Listed here are 11 crystals that contain vanadium with their maximum atomic spin moment, degree of spin polarisation near the Fermi level and density of states near the Fermi level. I obtained every value from r2SCAN calculations run in VASP 6.6.1. All structures used here had first been relaxed with PBE+D3(BJ).

```
crystal          max. spin moment of an atom (μB)  degree of spin polarisation (%)  DOS within 0.2 eV of the Fermi level (states/eV per atom)
V2AsPS6 (Cm)                                  2.0                              100                                                      0.473
VSn2S6 (P-3m1)                                1.4                               92                                                      0.278
VWTe2S2 (P-6m2)                               0.9                               83                                                      0.277
VSnSe4 (P-3m1)                                1.5                               71                                                      0.443
VSnSe4 (P2/m)                                 1.4                               57                                                      0.547
ZrHfVTe6 (Cm)                                 1.8                               48                                                      0.364
TaVSnS6 (P312)                                1.6                               44                                                      0.361
VMoSe4 (P-6m2)                                1.1                               43                                                      0.083
VCrS4 (P-6m2)                                 0.9                               41                                                      0.142
V2SeS3 (P3m1)                                 1.0                               39                                                      0.173
VPtTe4 (P2/m)                                 1.9                               24                                                      0.433
```

- Where the density of states near the Fermi level is higher, the maximum atomic spin moment tends to be larger too.
- VSnSe4 (P2/m) and ZrHfVTe6 go against this: VSnSe4 (P2/m) has the higher density of states near the Fermi level of the two (0.547 states/eV per atom against 0.364 states/eV per atom), yet its maximum atomic spin moment is smaller (1.4 μB against 1.8 μB).
- Another case I noted: the density of states near the Fermi level of VWTe2S2 is higher than that of VMoSe4 (0.277 states/eV per atom and 0.083 states/eV per atom), while its maximum atomic spin moment, at 0.9 μB, is smaller than the 1.1 μB I obtained for VMoSe4.

The calculations do not establish that each of these crystals can be made, and some of them are purely hypothetical.